Results for crystals that contain arsenic: volume per atom and elastic constant C11

Below are the volume per atom and elastic constant C11 of 11 crystals that contain arsenic, all calculated with SevenNet-0+D3(BJ) in SevenNet. These results don't settle which of the crystals can be made. A few of them exist only on paper.

\begin{tabular}{lrr}
\hline
crystal & volume per atom (Å³) & C11 (GPa) \\
\hline
AlHgAsSe (R3m) & 25.500 & 79.5 \\
GaInAs2 (R3m) & 25.703 & 83.4 \\
Sb2As2Te5Se (R3m) & 28.342 & 59.8 \\
AlGaSbAs (P3m1) & 25.662 & 85.9 \\
AlGa4As5 (R3m) & 22.869 & 107.7 \\
Al2SbAs (P-4m2) & 25.605 & 94.3 \\
GaAlAs2 (R3m) & 22.824 & 115.6 \\
In2BiAs (P-4m2) & 33.245 & 53.6 \\
Al2Ga2SbAs3 (R3m) & 24.277 & 94.7 \\
ZnAl2SiAs4 (I-42m) & 22.250 & 94.0 \\
Lu2AsPO8 (I-4m2) & 12.011 & 268.2 \\
\hline
\end{tabular}

Lu2AsPO8 has the highest elastic constant C11 in the table, at 268.2 GPa, and In2BiAs the lowest, at 53.6 GPa. Broadly speaking, a crystal with a higher elastic constant C11 has a smaller volume per atom, but the pattern is not strict. AlGaSbAs and AlHgAsSe go the other way. The elastic constant C11 is 85.9 GPa for AlGaSbAs and 79.5 GPa for AlHgAsSe, so higher for AlGaSbAs, but the volume per atom of AlGaSbAs is larger, 25.662 Å³ against 25.500 Å³. Another case is AlGa4As5, which has a higher elastic constant C11 than ZnAl2SiAs4 (107.7 GPa vs. 94.0 GPa) and still ends up with a larger volume per atom: 22.869 Å³, compared with 22.250 Å³ for ZnAl2SiAs4.